To get a feel for how such data can be read, we start from a table of 8 crystals that contain cobalt. Their maximum atomic spin moments were calculated with PBEsol in Quantum ESPRESSO. The structures used here were not relaxed with the same method but had been relaxed beforehand with PBE. We should keep in mind that the mean atomic mass is fixed by the formula and is therefore not a calculated result.

| crystal | structure | max. spin moment of an atom (μB) | mean atomic mass (u) |
|---|---|---|---|
| Al2CoRh | P4/mmm | 0.172 | 54.0 |
| InFe2Co4Pb | R-3m | 2.958 | 83.7 |
| CoNi2Cu4Ir | Pm | 1.614 | 77.8 |
| CoCu2SiTe4 | I-42m | 1.833 | 90.6 |
| La2Co3 | Cmce | 1.015 | 90.9 |
| CoCu2SiS4 | I-42m | 2.056 | 42.8 |
| Co2NiIr | P4/mmm | 1.671 | 92.2 |
| CoCuAg2 | R3m | 1.845 | 84.6 |

If we sort the table by maximum atomic spin moment, InFe2Co4Pb comes out on top with 2.958 μB, and Al2CoRh sits at the bottom with 0.172 μB. Sorting the table by mean atomic mass leaves the values of maximum atomic spin moment in no recognisable order, so the two appear unrelated in this set.